The following data cover 7 point defects in crystals that contain oxygen. For each crystal they give the distance to the site's neighbours, gap between filled and empty levels and maximum atomic spin moment, calculated with r2SCAN in VASP 6.6.1.

```
crystal    crystal structure                                            defect  mean distance to neighbours (Å)  gap between filled and empty levels (eV)  max. spin moment of an atom (μB)
BaAlBO3F2              P-62c                                            25% La                             2.83                                     0.000                              0.59
TiVO3                    R3c                                            25% Pb                             2.50                                     0.284                              2.40
GaInO3                   R32                        Zn-doped, cell of 40 atoms                             2.14                                     0.000                              0.10
MgZnO2                 I-42d  25% Li, +0.75% biaxial strain in the (001) plane                             1.99                                     0.000                              0.14
CO2                 P4_12_12                                          12.5% Sb                             1.99                                     0.810                              0.26
VCrO4                   Cmcm                                          16.7% Hf                             1.93                                     0.000                              2.78
SrCu2O2             I4_1/amd                                           12.5% N                             1.80                                     0.105                              0.33
```

No systematic trend links the maximum atomic spin moment to the gap between filled and empty levels in this set. The maximum atomic spin moment ranges from 0.10 μB for Zn-doped GaInO3 to 2.78 μB for VCrO4 with 16.7% Hf.